## The mean nearest-neighbour distance and density of crystals that contain phosphorus from calculation

Collected below are the mean nearest-neighbour distance and density of 8 crystals that contain phosphorus, obtained from AM05 calculations carried out with VASP.

```
crystal              mean nearest-neighbour distance (Å)  density (g/cm³)
B2PN (P3m1)                                       1.6875            3.189
Al2PN (P3m1)                                      2.0247            2.748
AlGaPN (Pmm2)                                     2.0631            3.903
Al3P2N (Imm2)                                     2.0658            2.639
Al4In4Sb3AsP4 (R3m)                               2.4729            4.425
GaP (rock salt)                                   2.5394            5.105
In3AsP2 (P3m1)                                    2.5636            5.037
In5As2P3 (R3m)                                    2.5679            5.091
```

The mean nearest-neighbour distance ranges from 1.6875 Å for B2PN to 2.5679 Å for In5As2P3. The table shows a general tendency for the mean nearest-neighbour distance to rise with the density, even if individual crystals depart from it. A comparison of B2PN with Al3P2N runs the other way. With 3.189 g/cm³ against 2.639 g/cm³, the density of B2PN is higher, while its mean nearest-neighbour distance, 1.6875 Å against 2.0658 Å, is smaller.